Here we compare 12 crystals of space group P-62m by their maximum zone-centre phonon frequency without LO shift, elastic constant C13 and Debye temperature. The values are not measured but calculated, with PET-OMat-S in UPET.

| crystal | max. phonon at Γ, no LO shift (cm⁻¹) | C13 (GPa) | elastic Debye temperature (K) |
|---|---|---|---|
| NbMnB | 545 | 157.6 | 692.60 |
| VCoSi | 454 | 154.6 | 572.58 |
| Ta2NbC3 | 769 | 145.5 | 501.58 |
| Ti3Co3SiGe2 | 400 | 129.1 | 490.31 |
| VRuSi | 472 | 163.6 | 466.14 |
| Ti3Ta3SiGe2 | 475 | 126.1 | 394.80 |
| CoWGe | 309 | 186.4 | 377.76 |
| Pd3Pt3Si2Ge | 389 | 141.6 | 263.84 |
| ThIrPb | 156 | 92.9 | 213.67 |
| Hf6Ga2W | 192 | 104.3 | 212.10 |
| CuPdP | 300 | 125.3 | 191.60 |
| Cs5AgSe3 | 140 | 2.3 | 66.66 |

The highest maximum zone-centre phonon frequency without LO shift in the table belongs to Ta2NbC3, at 769 cm⁻¹, and the lowest to Cs5AgSe3, at 140 cm⁻¹. As a rule, though not always, the crystals whose maximum zone-centre phonon frequency without LO shift is higher are also those whose Debye temperature is higher. Not every pair fits, however. For Ti3Ta3SiGe2 and VCoSi the maximum zone-centre phonon frequency without LO shift is 475 cm⁻¹ and 454 cm⁻¹, and the Debye temperature is 394.80 K and 572.58 K, so the higher maximum zone-centre phonon frequency without LO shift here goes with the lower Debye temperature.